### Crystals that contain oxygen: effective electron mass and Debye temperature

Here are 8 crystals that contain oxygen, and for each one we've got the effective electron mass and Debye temperature, computed with PBEsol using the unnamed code.

```
crystal     structure  electron mass (mₑ)  elastic Debye temperature (K)
Zn2AlAgSO3         Cm                0.19                            326
GeSb2O6            R3                1.22                            342
Ti3Pb2O8         C2/m                1.28                            350
CaIn2O4        spinel                0.30                            367
BaCaO4         P2_1/c                0.84                            381
BaSrHfTiO6       Pmmm                0.61                            546
Al2Ga2SnO8       C2/m                0.32                            573
Hf2SiGeO8        Cmmm                0.40                            608
```

The range of effective electron mass runs from 0.19 mₑ for Zn2AlAgSO3 up to 1.28 mₑ for Ti3Pb2O8. Between effective electron mass and Debye temperature there's no clear relation in this table. The calculations say nothing about whether each of these crystals can be made, and some of them exist only on paper.